### Minimum direct gap and ionisation energy of films that contain lithium

For 10 films that contain lithium, the minimum direct gap and ionisation energy were computed at the PBEsol level in GPAW 26.7.0 and are listed here. Structure relaxation had been done in advance, with PBE.

| crystal | crystal structure | film | minimum direct gap (eV) | ionisation energy (eV) |
|---|---|---|---|---|
| LiYNCl(11-20) | R3m | 3.5 Å | 2.1 | 3.70 |
| LiMgP(10-10) | P-62m | 22.7 Å | 0.6 | 3.88 |
| Li2SnN2(10-11) | P-3m1 | 10.1 Å | 1.5 | 3.94 |
| LiCuO(110) | I4/mmm | 18.1 Å | 1.6 | 3.95 |
| LiCdAs(110) | half-Heusler | 8.9 Å | 0.5 | 4.26 |
| LiInO2(001) | I4_1/amd | 9.5 Å | 1.5 | 5.28 |
| Li4ICl3(10-10) | – | 14 Å, I at the surface | 3.4 | 5.71 |
| LiNO2(110) | Imm2 | 13.9 Å | 2.0 | 6.00 |
| LiAg3Cl4(100) | C2/m | 19.1 Å | 1.4 | 6.03 |
| LiNbS3(11-20) | R3c | 6.3 Å | 1.2 | 6.12 |

The minimum direct gap did not follow the ionisation energy in any clear way here. The largest minimum direct gap in the table was found for Li4ICl3(10-10), at 3.4 eV. The smallest minimum direct gap was that of LiCdAs(110), at 0.5 eV. Taking only the 3 crystals that contain chlorine gave a mean minimum direct gap of 2.3 eV. The other crystals averaged 1.3 eV.